## Computed Young's modulus, elastic constant C13 and minimum optical phonon frequency of selected crystals of space group I-4m2

This table collects calculated Young's modulus, elastic constant C13 and minimum optical phonon frequency for 16 crystals of space group I-4m2, obtained with PBEsol in VASP.

```
crystal     Young's modulus (GPa)  C13 (GPa)  min. optical phonon at Γ (cm⁻¹)
Si2GeC3                    407.81      130.5                           234.45
InB2PN2                    292.44      128.0                           158.00
WMoC                       475.78      175.5                           131.90
Si5C                       172.88       77.3                           118.70
Si5Ge                      147.73       59.1                           108.32
Ga2InAsP2                  104.81       53.9                            70.04
Ge5Sn                       95.86       41.7                            56.63
Zn3Be2Se4S                  93.70       57.5                            55.23
Zn3TeSe2                    69.16       47.9                            48.86
Mg3Be2Se4S                  59.08       49.4                            42.17
AlIn2SbAs2                  67.70       42.7                            38.47
ZnCd2Te2S                   48.00       42.7                            36.81
Mg2HgSe2S                   41.61       46.0                            32.72
Cd3Te2S                     39.88       40.8                            30.45
Cd2HgSe2S                   42.10       49.1                            25.65
CdHg2Te3                    37.45       36.1                            22.11
```

Crystals with a higher minimum optical phonon frequency mostly have a higher Young's modulus as well. An exception is Si2GeC3, whose minimum optical phonon frequency of 234.45 cm⁻¹ is higher than that of WMoC (131.90 cm⁻¹), while its Young's modulus, 407.81 GPa, is lower than that of WMoC, 475.78 GPa. Not all of these crystals are known to be makeable, since some exist only on paper, and calculations of this kind do not settle the question.